**Table of maximum zone-centre phonon frequency without LO shift and elastic constant C33 for crystals of space group P-4m2 that contain fluorine**

Below are the maximum zone-centre phonon frequency without LO shift and elastic constant C33 of 6 crystals of space group P-4m2 that contain fluorine, all computed with PBEsol using VASP 6.6.1.

| crystal | max. phonon at Γ, no LO shift (cm⁻¹) | C33 (GPa) |
|---|---|---|
| Ba2CdSe2F2 | 278 | 61 |
| Sr2CdSe2F2 | 300 | 76 |
| Ca2CdSe2F2 | 328 | 96 |
| HfMoN2F2 | 649 | 438 |
| ZrHfN2F2 | 656 | 459 |
| Co2NF | 919 | 332 |

Co2NF tops the table in maximum zone-centre phonon frequency without LO shift with 919 cm⁻¹, while Ba2CdSe2F2 is at the bottom with 278 cm⁻¹. On the whole, the elastic constant C33 is higher where the maximum zone-centre phonon frequency without LO shift is higher. Compare Co2NF and HfMoN2F2: the maximum zone-centre phonon frequency without LO shift of Co2NF is higher (919 cm⁻¹ against 649 cm⁻¹), but its elastic constant C33 is lower (332 GPa against 438 GPa). Down the group, the maximum zone-centre phonon frequency without LO shift falls step by step: Ca2CdSe2F2 328 cm⁻¹, Sr2CdSe2F2 300 cm⁻¹, Ba2CdSe2F2 278 cm⁻¹.